Calculated volume per atom and density of crystals that contain zinc

For 15 crystals that contain zinc we calculated the volume per atom and density with PBE, using VASP. The results are collected in the table below. The mean atomic mass is not a calculated quantity but follows directly from the chemical formula.

```
crystal     structure  volume per atom (Å³)  density (g/cm³)  mean atomic mass (u)
Cs4Zn            I422                  83.7              2.4                   119
ZnS3               Pm                  27.2              2.5                    40
Mg3ZnS4         I-42m                  22.4              2.5                    33
Zn2Si3N3        P-62m                  13.2              4.0                    32
ZnBe5Se6         P3m1                  18.4              4.4                    49
Zn2BeS2O       P6/mmm                  13.5              4.5                    37
Ba2ZnP2            P1                  29.3              4.6                    80
Zn2CdSe3         P3m1                  25.7              5.2                    80
Zn3BeTe4        I-42m                  27.8              5.4                    89
Zn3CdTe4        P-4m2                  31.1              5.5                   102
ZnO             Pm-3m                  11.6              5.8                    41
Zn3SnO             Pm                  17.6              6.3                    66
ZnSe3           Fm-3m                  19.6              6.4                    76
Zn2Ga     cubic Laves                  17.1              6.5                    67
ZnCd3O          Pm-3m                  19.9              7.0                    84
```

The volume per atom and the mean atomic mass broadly increase together across the table. Mg3ZnS4 and Zn2Ga depart from this pattern: with 22.4 Å³ against 17.1 Å³, Mg3ZnS4 has the larger volume per atom, yet its mean atomic mass of 33 u is lower than the 67 u found for Zn2Ga. Values of the volume per atom range from 11.6 Å³ for ZnO to 83.7 Å³ for Cs4Zn.

The densities reported here are likely to be slightly low, since PBE usually gives volumes slightly larger than measured.